This table brings together 15 crystals that contain zinc and reports their maximum zone-centre phonon frequency without LO shift and mean nearest-neighbour distance, which we compute with MACE-MPA-0 in MACE 0.3.16.

| crystal | structure | max. phonon at Γ, no LO shift (cm⁻¹) | mean nearest-neighbour distance (Å) |
|---|---|---|---|
| ZnIn2GeO6 | P-6m2 | 727.2 | 1.985 |
| Zn2Cd3SnO6 | P3m1 | 530.8 | 2.123 |
| MgZn2TeS2 | Imm2 | 312.5 | 2.454 |
| Zn3Cd2Se2S3 | R3m | 304.8 | 2.450 |
| ZnHg2S3 | P3m1 | 293.0 | 2.472 |
| Zn4TeS3 | Cm | 283.8 | 2.403 |
| Ti2ZnPt | P4mm | 270.8 | 2.692 |
| Zn4Te2SeS | Pmm2 | 260.3 | 2.494 |
| MgZn5Te6 | Cm | 253.7 | 2.695 |
| ZnS | zinc blende | 251.2 | 2.359 |
| EuZn2AsP | P3m1 | 248.0 | 2.606 |
| Ti2Zn | P6_3/mmc | 222.8 | 2.655 |
| Lu4MgZnPd2 | R-3m | 210.7 | 2.989 |
| ZnSiPb | P6_3/mmc | 150.6 | 2.951 |
| TbZn2Ga | Heusler | 147.9 | 2.877 |

At the top of the range in maximum zone-centre phonon frequency without LO shift stands ZnIn2GeO6 with 727.2 cm⁻¹. At the bottom stands TbZn2Ga with 147.9 cm⁻¹. The table shows a tendency for the mean nearest-neighbour distance to decrease as the maximum zone-centre phonon frequency without LO shift increases. Compare ZnHg2S3 with ZnS: the maximum zone-centre phonon frequency without LO shift of ZnHg2S3, 293.0 cm⁻¹, exceeds that of ZnS, 251.2 cm⁻¹, yet the mean nearest-neighbour distance of ZnHg2S3, 2.472 Å, is larger than the 2.359 Å of ZnS. The comparison of MgZn2TeS2 with Zn4TeS3 gives a further counterexample. Here MgZn2TeS2 has the higher maximum zone-centre phonon frequency without LO shift (312.5 cm⁻¹ against 283.8 cm⁻¹), and its mean nearest-neighbour distance nonetheless is larger (2.454 Å against 2.403 Å). Some of these crystals exist only on paper, and calculations of this kind do not show whether all of them can be made.